Calculated values of density, minimum direct gap and effective electron mass for crystals that contain germanium

Listed below are the density, minimum direct gap and effective electron mass of 7 crystals that contain germanium, as calculated with PBEsol in GPAW 26.7.0.

```
crystal     structure  density (g/cm³)  minimum direct gap (eV)  electron mass (mₑ)
ScGe3H3O6         R3m            3.425                    2.156                 0.8
Ba2GeSnF12       C2/m            4.988                    5.268                 0.7
MnGeO3            R-3            5.573                    1.036                 0.3
ZrGeC2           P3m1            5.528                    1.232                 0.5
BaSrZrGeO6      F-43m            6.311                    4.146                 0.4
Ag2HgGeS4         I-4            5.673                    0.338                 0.1
ZrGe2SnO6         R3m            5.404                    2.724                 0.7
```

Across the table, a higher density mostly coincides with a smaller effective electron mass. One deviation is seen for BaSrZrGeO6 compared with MnGeO3: the density is higher for BaSrZrGeO6 (6.311 g/cm³) than for MnGeO3 (5.573 g/cm³), whereas the effective electron mass of BaSrZrGeO6 (0.4 mₑ) is larger than that of MnGeO3 (0.3 mₑ). The density is highest for BaSrZrGeO6 (6.311 g/cm³) and lowest for ScGe3H3O6 (3.425 g/cm³).